We calculate density of states near the Fermi level and maximum shift of a host atom for 7 point defects in crystals that contain iridium with PBE, running Quantum ESPRESSO, and list the results below.

| crystal | crystal structure | defect | DOS within 0.4 eV of the Fermi level (states/eV per atom) | max. shift of a host atom (Å) |
|---|---|---|---|---|
| Ir | fcc | Ir vacancy, cell of 26 atoms | 1.059 | 0.030 |
| Mn2FeIr | Heusler | Ir-on-Fe antisite, cell of 32 atoms | 0.948 | 0.057 |
| CuIrMo6 | P4/mmm | Ir-on-Mo antisite (next to 4 Cu and 8 Mo), cell of 32 atoms | 0.848 | 0.092 |
| PdIrGe | P4/nmm | Pd-on-Ir antisite, cell of 24 atoms | 0.584 | 0.260 |
| HfIrRu2O8 | Pmmm | O vacancy (next to 3 Ru), cell of 23 atoms | 0.572 | 0.207 |
| KIr4O8 | I4/m | B interstitial, cell of 27 atoms | 0.463 | 1.552 |
| TiIrO4 | Pmmm | Ir vacancy (site 2 of 2), cell of 23 atoms | 0.437 | 0.245 |

We see a general tendency for a higher density of states near the Fermi level to go with a smaller maximum shift of a host atom. The Pd-on-Ir antisite in PdIrGe and the O vacancy in HfIrRu2O8 do not fit the tendency. With the higher density of states near the Fermi level (0.584 states/eV per atom against 0.572 states/eV per atom), the Pd-on-Ir antisite in PdIrGe still has the larger maximum shift of a host atom (0.260 Å against 0.207 Å). The density of states near the Fermi level is highest for the Ir vacancy in Ir (1.059 states/eV per atom) and lowest for the Ir vacancy in TiIrO4 (0.437 states/eV per atom).